This table covers 12 crystals of four elements. It shows mean nearest-neighbour distance, density and formation energy. These were computed with PET-OMat-S, using UPET. Note on the mass column: it is taken from the formula, not from the calculations.

```
crystal       structure  mean nearest-neighbour distance (Å)  density (g/cm³)  mean atomic mass (u)  formation energy (eV/atom)
Cd2SnPb2Te5         R3m                               3.1534            7.193                   140                      -0.334
In2CoAuSn6           C2                               2.7175            8.164                   120                      -0.085
Zn2CdHgTe4           Cm                               2.7319            6.010                   119                      -0.377
ZnHgTeSe           Pmm2                               2.6216            6.537                   118                      -0.357
Al3In3Co2Au2         Pm                               2.5586            8.614                    94                      -0.195
KEuZn5Pd5          Cmm2                               2.6970            7.750                    88                      -0.474
Zn2GaInNi4         Pmmm                               2.5297            8.765                    69                      -0.218
Zn6TeSe3S2           Cm                               2.4309            4.869                    68                      -0.688
ZnCu2PbS4           I-4                               2.3509            5.178                    66                      -0.376
YScIn2N4             C2                               2.3186            6.630                    52                      -0.774
AlBSbN             P3m1                               1.8618            4.853                    43                      -0.175
ZrSi5Ge2C4         Pmm2                               2.0534            4.049                    35                       0.140
```

Is formation energy related to mean nearest-neighbour distance in this table? Not in any clear way. The mean nearest-neighbour distance of ZnCu2PbS4 is 2.3509 Å. For YScIn2N4, it is 2.3186 Å, nearly the same. But the formation energy values are -0.376 eV/atom and -0.774 eV/atom. The formation energy ranges from -0.774 eV/atom for YScIn2N4 to 0.140 eV/atom for ZrSi5Ge2C4.